## The shear modulus, formation energy, lattice parameter a and elastic constant C12 of crystals of the CsCl type that contain palladium

We calculated the shear modulus, formation energy, lattice parameter a and elastic constant C12 for 6 crystals of the CsCl type that contain palladium with MACE-MPA-0 in MACE, and the results are listed below.

| crystal | shear modulus (GPa) | formation energy (eV/atom) | a (Å) | C12 (GPa) |
|---|---|---|---|---|
| HfPd | 33.21 | -0.635 | 3.327 | 124 |
| ScPd | 33.28 | -0.900 | 3.314 | 83 |
| InPd | 23.68 | -0.505 | 3.292 | 98 |
| MgPd | 33.87 | -0.740 | 3.179 | 77 |
| AlPd | 41.14 | -0.877 | 3.062 | 140 |
| CuPd | 44.55 | -0.125 | 3.023 | 135 |

The shear modulus runs from 23.68 GPa for InPd up to 44.55 GPa for CuPd. As a general tendency, the shear modulus is lower where the lattice parameter a is larger. HfPd and InPd go against this. With 3.327 Å, HfPd has the larger lattice parameter a (for InPd it is 3.292 Å), but the shear modulus of HfPd, 33.21 GPa, is higher than that of InPd, 23.68 GPa.